Calculated electron affinity and ionisation energy of sheets that contain tungsten

The table lists the electron affinity and ionisation energy of 11 sheets that contain tungsten, all calculated with LDA in GPAW. The structures we use had previously been relaxed with a different method, rev-vdW-DF2.

```
crystal                            form  electron affinity (eV)  ionisation energy (eV)
WTe2             turned 180°, Te over W                   3.900                    4.91
WTeSe                      single layer                   3.559                    4.93
WMoTe4                         3 layers                   4.111                    4.99
WMoTe2Se2                  single layer                   3.823                    5.08
W2Te3Se                        2 layers                   4.089                    5.10
W2SeS3                         2 layers                   3.898                    5.13
WSe2                           5 layers                   4.113                    5.14
WS2                            2 layers                   4.205                    5.58
WMoS4                          2 layers                   4.452                    5.66
WO2        turned 180°, O over a hollow                   5.350                    6.49
WMoO6                          2 layers                   7.931                    9.07
```

At the top of the range in ionisation energy stands WMoO6 with 9.07 eV. At the bottom stands WTe2 with 4.91 eV. On the whole, the electron affinity grows with the ionisation energy: where the ionisation energy is higher, the electron affinity is mostly larger too. One exception involves W2SeS3 and WMoTe4. Although W2SeS3 has the higher ionisation energy, with 5.13 eV against 4.99 eV, its electron affinity of 3.898 eV is smaller than that of WMoTe4, 4.111 eV. Of the crystals in the table, 5 contain tellurium. Their mean ionisation energy is 5.00 eV, against 6.18 eV for the remainder.